The table lists the band gap, electron affinity and ionisation energy of 9 films with (11-20) faces, calculated with PBEsol in GPAW 26.7.0 with local orbitals. A relaxation with r2SCAN precedes these calculations and supplies the crystal structures.

```json
[
  {"crystal": "MgHgSe2(11-20)", "crystal structure": "R3m", "film": "10.7 Å", "band gap (eV)": 1.117, "electron affinity (eV)": 4.6, "ionisation energy (eV)": 5.69},
  {"crystal": "CdS(11-20)", "crystal structure": "wurtzite", "film": "10.3 Å", "band gap (eV)": 1.701, "electron affinity (eV)": 4.4, "ionisation energy (eV)": 6.13},
  {"crystal": "GeSn2Te2Se(11-20)", "crystal structure": "P3m1", "film": "8.5 Å", "band gap (eV)": 0.790, "electron affinity (eV)": 3.9, "ionisation energy (eV)": 4.68},
  {"crystal": "HgCdTe2(11-20)", "crystal structure": "P3m1", "film": "6.9 Å", "band gap (eV)": 1.445, "electron affinity (eV)": 3.8, "ionisation energy (eV)": 5.29},
  {"crystal": "YTeCl(11-20)", "crystal structure": "P6_3mc", "film": "4.2 Å", "band gap (eV)": 1.844, "electron affinity (eV)": 3.8, "ionisation energy (eV)": 5.60},
  {"crystal": "Zn2BeS3(11-20)", "crystal structure": "P3m1", "film": "7.3 Å", "band gap (eV)": 2.994, "electron affinity (eV)": 3.3, "ionisation energy (eV)": 6.27},
  {"crystal": "SiGeSn2(11-20)", "crystal structure": "P3m1", "film": "6.3 Å, H-capped", "band gap (eV)": 1.629, "electron affinity (eV)": 3.2, "ionisation energy (eV)": 4.85},
  {"crystal": "SiGe(11-20)", "crystal structure": "wurtzite", "film": "5.9 Å, H-capped", "band gap (eV)": 2.242, "electron affinity (eV)": 2.7, "ionisation energy (eV)": 4.96},
  {"crystal": "Li2HCl(11-20)", "crystal structure": "R-3m", "film": "8.3 Å", "band gap (eV)": 3.462, "electron affinity (eV)": 1.5, "ionisation energy (eV)": 4.99}
]
```

Where the electron affinity is larger, the band gap is mostly smaller. Counter to this tendency, the band gap of CdS(11-20) (1.701 eV) is larger than that of HgCdTe2(11-20) (1.445 eV), even though the electron affinity of CdS(11-20) is larger (4.4 eV vs 3.8 eV). The band gap ranges from 0.790 eV for GeSn2Te2Se(11-20) to 3.462 eV for Li2HCl(11-20).